## Calculated density, formation energy and mean nearest-neighbour distance for crystals that contain chlorine

Below you'll find density, formation energy and mean nearest-neighbour distance for 17 crystals that contain chlorine. These are calculated values. I used UPET 0.3.1 with PET-OMat-S. I didn't calculate the mean atomic mass. It's taken from the formula of each crystal.

```
crystal                     density (g/cm³)  formation energy (eV/atom)  mean nearest-neighbour distance (Å)  mean atomic mass (u)
SrCl2 (fluorite)                      3.011                      −2.677                               3.0508                  52.8
CaCl2 (Pnnm)                          2.109                      −2.589                               2.7620                  37.0
CsCaCl3 (cubic perovskite)            2.837                      −2.460                               2.9606                  55.9
CsK3Li2La2Cl12 (P-4m2)                2.626                      −2.266                               2.8343                  48.4
CsTiCl3 (P6_3/mmc)                    3.301                      −1.872                               2.7537                  57.4
CsK3Ta2Cl12 (P-4m2)                   3.192                      −1.809                               2.6838                  57.6
Li2BrCl (Amm2)                        2.598                      −1.723                               2.6024                  32.3
BaBi2Cl8 (C2/m)                       4.737                      −1.545                               2.8941                  76.3
Cs2SnI3Cl3 (Fmm2)                     3.761                      −1.372                               2.9684                  96.8
ScV2N2Cl (P-6m2)                      4.622                      −1.120                               2.0880                  35.1
ZrBrCl (P4/nmm)                       4.772                      −1.086                               2.8480                  68.9
SrCdPCl (Pmm2)                        4.068                      −1.045                               2.7016                  66.6
Ga2PCl (R-3m)                         4.159                      −0.359                               2.6562                  51.5
Cu2SnP2Cl2 (Fmm2)                     3.982                      −0.278                               2.3413                  54.1
ZnHgBiCl (P3m1)                       6.217                      −0.258                               2.6158                 127.6
Hg2PCl (P3m1)                         6.463                      −0.192                               2.5782                 116.9
CrCuAsCl (R3m)                        4.894                      −0.121                               2.3849                  56.5
```

ScV2N2Cl has the smallest mean nearest-neighbour distance here, 2.0880 Å. At the other end is SrCl2, with 3.0508 Å. Formation energy and mean nearest-neighbour distance tend to go opposite ways. Where the formation energy is higher, the mean nearest-neighbour distance is usually smaller. Cs2SnI3Cl3 and CaCl2 go against this. Cs2SnI3Cl3 has the higher formation energy of the two (−1.372 eV/atom against −2.589 eV/atom), but its mean nearest-neighbour distance is larger: 2.9684 Å against 2.7620 Å.